# Lattice parameter a and Poisson's ratio of crystals of space group Pm-3m that contain nitrogen

We calculated the lattice parameter a and Poisson's ratio of 8 crystals of space group Pm-3m that contain nitrogen with r2SCAN, using VASP 6.6.1. The results are listed below.

```
crystal  a (Å)  Poisson's ratio
Sr3SbN    5.19            0.176
Sc3InN    4.46            0.190
Ti4CN3    4.26            0.198
Mg3GaN    4.25            0.209
Hf4CN3    4.54            0.231
Zr4CN3    4.62            0.233
ZrHf3N4   4.53            0.252
Nb4CN3    4.43            0.287
```

The Poisson's ratio is highest for Nb4CN3, at 0.287, and lowest for Sr3SbN, at 0.176. Knowing the lattice parameter a of a crystal in this table tells little about its Poisson's ratio. In the series Ti4CN3 0.198, Zr4CN3 0.233, Hf4CN3 0.231, one element moves down its group, but the Poisson's ratio does not change in one direction throughout. Similar lattice parameters a do not guarantee similar Poisson's ratios: Sc3InN has 4.46 Å and 0.190, Nb4CN3 has 4.43 Å and 0.287.